Density of states near the Fermi level, volume per atom and density of crystals that contain palladium

The density of states near the Fermi level, volume per atom and density of 7 crystals that contain palladium were computed at the r2SCAN+SOC level with the unnamed plane-wave code. The table below collects the results. The column for mean atomic mass was derived from the chemical formula, not calculated.

| crystal | structure | DOS within 0.2 eV of the Fermi level (states/eV per atom) | volume per atom (Å³) | mean atomic mass (u) | density (g/cm³) |
|---|---|---|---|---|---|
| PdRu | P-3m1 | 1.271 | 14.21 | 103.75 | 12.122 |
| TiPd2Sn | Heusler | 0.580 | 16.52 | 94.85 | 9.536 |
| CuAuPd4Sn2 | Pmmm | 0.551 | 16.15 | 115.45 | 11.872 |
| PdTe | NiAs type | 0.492 | 21.76 | 117.01 | 8.931 |
| YPd2Ge2 | I4/mmm | 0.480 | 18.20 | 89.40 | 8.157 |
| ScPd2Sn | Heusler | 0.448 | 17.47 | 94.13 | 8.948 |
| LuPd2Sn | Heusler | 0.411 | 18.48 | 126.63 | 11.381 |

The calculated density of states near the Fermi level was highest for PdRu (1.271 states/eV per atom) and lowest for LuPd2Sn (0.411 states/eV per atom). As a tendency, the volume per atom was smaller for crystals with a higher density of states near the Fermi level.

Against this tendency, the volume per atom of PdTe (21.76 Å³) was larger than that of ScPd2Sn (17.47 Å³), even though its density of states near the Fermi level was higher (0.492 states/eV per atom against 0.448 states/eV per atom). Averaged over the 4 crystals that contain tin, the density of states near the Fermi level was 0.497 states/eV per atom. For the remaining crystals the mean was 0.748 states/eV per atom.